For 12 crystals that contain oxygen, the Young's modulus and transverse speed of sound were calculated with MACE-MPA-0 using MACE, and the values are given below. No conclusion can be drawn from such calculations as to whether each of these crystals can be made, and some have been described only on paper.

| crystal | Young's modulus (GPa) | transverse speed of sound (km/s) |
|---|---|---|
| CaSiO3 (cubic perovskite) | 406.93 | 6.416 |
| Si2GeSnO8 (Immm) | 346.77 | 5.049 |
| TaIrO4 (P2_1/c) | 245.43 | 2.829 |
| BaSrZrTiO6 (Pmm2) | 181.07 | 3.643 |
| HfTaO4 (Cmmm) | 174.83 | 2.595 |
| ZnAlGa3CdO8 (R3m) | 170.51 | 3.333 |
| LuNb2AlO8 (Cm) | 139.94 | 3.179 |
| AlFeBi2O6 (R3) | 125.77 | 2.456 |
| ScPbO3 (cubic perovskite) | 117.91 | 2.498 |
| CdSn2O5 (Cmcm) | 96.64 | 2.400 |
| HfTiV2O8 (Pm) | 61.67 | 2.533 |
| SnSbClO2 (Cmcm) | 48.68 | 1.810 |

Crystals with a higher transverse speed of sound tend to have a higher Young's modulus as well. Against the trend, a higher transverse speed of sound is found for ZnAlGa3CdO8 than for TaIrO4 (3.333 km/s and 2.829 km/s), whereas the Young's modulus of ZnAlGa3CdO8 is lower: 170.51 GPa, compared with 245.43 GPa. LuNb2AlO8 and HfTaO4 also depart from the tendency. Although a higher transverse speed of sound is obtained for LuNb2AlO8 (3.179 km/s, compared with 2.595 km/s for HfTaO4), its Young's modulus of 139.94 GPa is lower than the 174.83 GPa found for HfTaO4. The highest transverse speed of sound in the table is found for CaSiO3 (6.416 km/s), the lowest for SnSbClO2 (1.810 km/s).